### Mean nearest-neighbour distance, formation energy and density for a set of crystals of space group R-3m that contain zinc

Here we give the mean nearest-neighbour distance, formation energy and density of 7 crystals of space group R-3m that contain zinc. The values come from r2SCAN calculations in the unnamed code. The calculations do not give the mean atomic mass. We obtain it from the formula.

\begin{tabular}{lrrrr}
\hline
crystal & mean nearest-neighbour distance (Å) & mean atomic mass (u) & formation energy (eV/atom) & density (g/cm³) \\
\hline
Mg3ZnSi2O8 & 1.7782 & 23.03 & -2.812 & 4.056 \\
Mg3ZnGe2O8 & 1.8639 & 29.40 & -2.355 & 4.834 \\
Mg3ZnSn2O8 & 2.0020 & 35.98 & -2.260 & 5.278 \\
Zn2GaIn3O8 & 2.0399 & 48.07 & -1.793 & 6.593 \\
La2Zn17 & 2.6383 & 73.12 & -0.292 & 7.459 \\
MgZn3Se4 & 2.6692 & 67.04 & -0.750 & 5.793 \\
Ba4ZnCdSn2 & 3.6177 & 120.57 & -0.575 & 5.359 \\
\hline
\end{tabular}

As a rule, the mean atomic mass is higher where the formation energy is higher. The rule does not always hold. Among the departures from this tendency is La2Zn17. Its formation energy of -0.292 eV/atom exceeds the -0.575 eV/atom of Ba4ZnCdSn2, whereas its mean atomic mass (73.12 u) is lower than the 120.57 u found for Ba4ZnCdSn2. The mean formation energy is -2.305 eV/atom for the 4 crystals that contain oxygen, and -0.539 eV/atom for the rest.